## Band gap and lattice parameter a of crystals with the wurtzite structure

This entry lists 10 crystals with the wurtzite structure together with their band gap and lattice parameter a, which I obtained from rev-vdW-DF2 calculations in VASP.

```
crystal,band gap (eV),a (Å)
HgF,0.000,3.16
YCl,0.000,3.56
PaN,0.000,3.58
NiSe,0.000,3.61
InN,0.000,3.56
HS,0.000,2.99
BS,0.000,3.45
PbO,1.759,4.20
SiC,2.285,3.09
BeS,3.627,3.43
```

There is no clear tendency linking the lattice parameter a to the band gap among these crystals. The lattice parameter a ranges from 2.99 Å for HS to 4.20 Å for PbO.